### Table of electron affinity, band gap and ionisation energy for films with (110) faces

This page collects 9 films with (110) faces together with their electron affinity, band gap and ionisation energy, which we calculated with SCAN using GPAW 26.7.0. Structure relaxation was done separately with PBEsol before the calculations shown here.

```
crystal       crystal structure                    film  electron affinity (eV)  band gap (eV)  ionisation energy (eV)
Ga2InN3(110)             Cmc2_1                   9.9 Å                    4.33           1.39                     5.7
AlP(110)            zinc blende                   5.8 Å                    5.23           0.58                     5.8
GaP(110)            zinc blende                   5.8 Å                    5.06           0.59                     5.6
GaSb(110)           zinc blende                  13.0 Å                    4.13           0.48                     4.6
SnSe(110)             rock salt                   8.4 Å                    3.84           0.84                     4.7
Ga2SbP(110)                   –  8 Å, Sb at the surface                    3.92           0.23                     4.1
Ge(110)                 diamond         6.0 Å, H-capped                    3.38           1.39                     4.8
GaAgSe2(110)              I-42d                   8.4 Å                    4.15           1.74                     5.9
GaCuSe2(110)              I-42d                  11.9 Å                    4.13           1.17                     5.3
```

As a rule of thumb for this table, a higher ionisation energy goes along with a larger electron affinity, though not in every case. One exception to this is Ge(110), which has a higher ionisation energy than GaSb(110) (4.8 eV against 4.6 eV), yet its electron affinity of 3.38 eV is smaller than the 4.13 eV of GaSb(110). GaAgSe2(110) and GaP(110) also go against the tendency. The ionisation energy of GaAgSe2(110) is higher at 5.9 eV, compared with 5.6 eV for GaP(110), but its electron affinity is smaller, 4.15 eV against 5.06 eV. The electron affinity ranges from 3.38 eV for Ge(110) up to 5.23 eV for AlP(110). The 3 crystals that contain phosphorus have a mean electron affinity of 4.74 eV, while the others average 3.99 eV.